This table reports the maximum shift of a host atom and outward shift of the neighbours of 16 point defects in crystals that contain cadmium, calculated with MACE-MPA-0 using MACE 0.3.16.

| crystal | crystal structure | defect | max. shift of a host atom (Å) | mean outward shift of neighbours (Å) |
|---|---|---|---|---|
| ZnCd3Te3Se | R3m | Te-on-Zn antisite, cell of 32 atoms | 0.35 | 0.228 |
| Cd6TeSe4S | P3m1 | Cd vacancy (site 3 of 6), cell of 35 atoms | 0.27 | -0.173 |
| CdCu2GeSe4 | I-42m | Ge-on-Cd antisite, cell of 32 atoms | 0.05 | 0.047 |
| CdSn4Se5 | I4/m | Cd-on-Se antisite (next to 2 Cd and 4 Sn), cell of 30 atoms | 0.13 | 0.043 |
| Al2CdS4 | I-4 | Al vacancy (site 1 of 2), cell of 34 atoms | 0.90 | -0.603 |
| AlInCdO4 | R3m | In-on-Cd antisite, cell of 28 atoms | 0.14 | -0.080 |
| Hf2CdAg | P4mm | Ag-on-Hf antisite (next to 4 Ag and 8 Hf), −1.5% biaxial strain in the (001) plane, cell of 32 atoms | 0.05 | -0.004 |
| Mg3Cd3Te5Se | P3m1 | Cd-on-Mg antisite (site 1 of 3), cell of 36 atoms | 0.06 | 0.049 |
| Ti4AlCdC2 | P-6m2 | Al vacancy, cell of 31 atoms | 0.05 | 0.000 |
| La2CdNiSb4 | P-4m2 | Ni-on-Cd antisite, cell of 32 atoms | 0.29 | -0.081 |
| NaCdP | P6_3mc | Na vacancy, cell of 23 atoms | 0.20 | -0.054 |
| CdS | P6_3mc | S vacancy (site 1 of 2), cell of 31 atoms | 0.71 | -0.438 |
| Lu2CdSe4 | spinel | Cd-on-Lu antisite, cell of 28 atoms | 0.07 | 0.044 |
| Cd2SeSO8 | Pm | O vacancy (site 2 of 6), cell of 23 atoms | 0.38 | -0.280 |
| MgZn4Cd3O8 | P3m1 | O vacancy (site 7 of 8), cell of 47 atoms | 0.53 | -0.068 |
| Cd3SeS2 | P3m1 | Cd vacancy (next to 1 S and 3 Se), cell of 23 atoms | 0.26 | -0.218 |

A mean maximum shift of a host atom of 0.50 Å is found for the 5 entries that contain sulfur, while the remaining entries give 0.17 Å. Moving to entries with a larger maximum shift of a host atom, one usually finds that the outward shift of the neighbours is smaller. An exception is the Te-on-Zn antisite in ZnCd3Te3Se: its maximum shift of a host atom (0.35 Å) is larger than that of the Ag-on-Hf antisite in Hf2CdAg (0.05 Å), yet its outward shift of the neighbours, 0.228 Å, is larger than that of the Ag-on-Hf antisite in Hf2CdAg (-0.004 Å). The O vacancy in MgZn4Cd3O8 and the Cd vacancy in Cd3SeS2 provide a further exception: with 0.53 Å, the maximum shift of a host atom of the O vacancy in MgZn4Cd3O8 is larger than the 0.26 Å of the Cd vacancy in Cd3SeS2, while the outward shift of the neighbours of the O vacancy in MgZn4Cd3O8, at -0.068 Å, is larger than that of the Cd vacancy in Cd3SeS2 (-0.218 Å).